Calculated net spin moment per atom, density of states near the Fermi level and work function for films that contain selenium

For 6 films that contain selenium, LDA calculations in Quantum ESPRESSO yield the net spin moment per atom, density of states near the Fermi level and work function shown in the table.

| crystal | crystal structure | film | net moment per atom (μB) | DOS within 0.2 eV of the Fermi level (states/eV per atom) | work function (eV) |
|---|---|---|---|---|---|
| Mn3SeS2(010) | Immm | 7.3 Å | 1.7 | 0.892 | 4.2 |
| MnSe(001) | – | 10 Å, Mn at the surface | 2.0 | 0.830 | 4.4 |
| V5Se2O8(100) | – | 11 Å, Se at the surface | 0.3 | 0.616 | 5.1 |
| Ti3Se2O4(001) | – | 9 Å, Se at the surface | 0.1 | 0.517 | 5.5 |
| MnZnSe2(001) | – | 10 Å, Zn at the surface | 1.0 | 0.452 | 4.6 |
| CrCuSe2(11-20) | R3m | 3.6 Å | 0.8 | 0.431 | 4.9 |

The net spin moment per atom ranges from 0.1 μB for Ti3Se2O4(001) up to 2.0 μB for MnSe(001). A larger net spin moment per atom usually goes with a smaller work function in this set. The trend fails for MnSe(001) against Mn3SeS2(010): MnSe(001) leads in net spin moment per atom (2.0 μB against 1.7 μB), but its work function is larger (4.4 eV against 4.2 eV). For the 3 crystals that contain manganese, the net spin moment per atom averages 1.6 μB. The rest average 0.4 μB.